## Maximum zone-centre phonon frequency without LO shift and minimum optical phonon frequency calculated for crystals of space group Pmmm that contain silicon

Using UPET 0.3.1 with PET-MAD-S 1.6, we calculated the maximum zone-centre phonon frequency without LO shift and minimum optical phonon frequency of 16 crystals of space group Pmmm that contain silicon. The table summarizes the values.

```
crystal      max. phonon at Γ, no LO shift (cm⁻¹)  min. optical phonon at Γ (cm⁻¹)
Zr2SiGe                                       308                            −46.0
ZrHf3Si4                                      341                            −64.7
ZrHf7Si8                                      342                            −58.3
ZrTi3Si2Ge2                                   344                            −52.6
Zr2NbVSi4                                     373                           −139.3
Ti3NbSi2Ge2                                   374                             26.8
Hf2TiMoSi4                                    381                           −128.1
Ti3VSi2Ge2                                    393                            −40.2
HfVSi2                                        396                           −140.3
ZrTi7Si8                                      396                            −47.8
HfTaV2Si4                                     397                            −98.1
HfTaW2Si4                                     408                           −127.5
VMoSi2                                        412                           −111.8
ZrTa7Si8                                      428                           −140.4
TaVSi2                                        429                           −140.9
NbVSi2                                        438                           −163.2
```

At the upper end of the minimum optical phonon frequency values is Ti3NbSi2Ge2, with 26.8 cm⁻¹. At the lower end is NbVSi2, with −163.2 cm⁻¹. The minimum optical phonon frequency and the maximum zone-centre phonon frequency without LO shift mostly move in opposite directions. A crystal with a higher minimum optical phonon frequency usually has a lower maximum zone-centre phonon frequency without LO shift. Compare Ti3VSi2Ge2 and ZrHf3Si4: the minimum optical phonon frequency is higher for Ti3VSi2Ge2 (−40.2 cm⁻¹ as opposed to −64.7 cm⁻¹), yet the maximum zone-centre phonon frequency without LO shift of Ti3VSi2Ge2 is higher, at 393 cm⁻¹ against 341 cm⁻¹. The mean minimum optical phonon frequency is −28.0 cm⁻¹ for the 4 crystals that contain germanium, and −113.4 cm⁻¹ for all the others.

In the phonon table, a negative frequency stands for an imaginary frequency. Where one appears, the structure is not stable in this form.